**Formation energy and volume per atom of crystals of space group F-43m**

In this section I turn to 17 crystals of space group F-43m. Their formation energy and volume per atom, as listed below, come from calculations with PBEsol that I carried out in GPAW.

| crystal | formation energy (eV/atom) | volume per atom (Å³) |
|---|---|---|
| SrTiCuH6 | −0.043 | 11.3 |
| ZrZnNi4 | −0.441 | 12.4 |
| InBSeF4 | −1.913 | 13.3 |
| Li2InIr | −0.241 | 15.2 |
| TiGaAgPd | −0.353 | 15.2 |
| MnAgPtGe | −0.030 | 15.3 |
| AgAu2Pt | 0.060 | 16.6 |
| MnAgPtSn | −0.099 | 16.6 |
| Li2CdAg | −0.233 | 16.9 |
| CaMgCo4S8 | −0.741 | 17.0 |
| LuNbMo4 | 0.031 | 17.5 |
| Li2AgSb | −0.473 | 17.6 |
| MnAgPtPb | 0.128 | 17.7 |
| ZrHfW4 | −0.150 | 18.0 |
| LiIn2Ag | −0.148 | 19.6 |
| Co5CuTe8 | −0.206 | 20.4 |
| In5AgSe8 | −0.463 | 26.0 |

For these crystals, volume per atom and formation energy seem to vary independently of one another.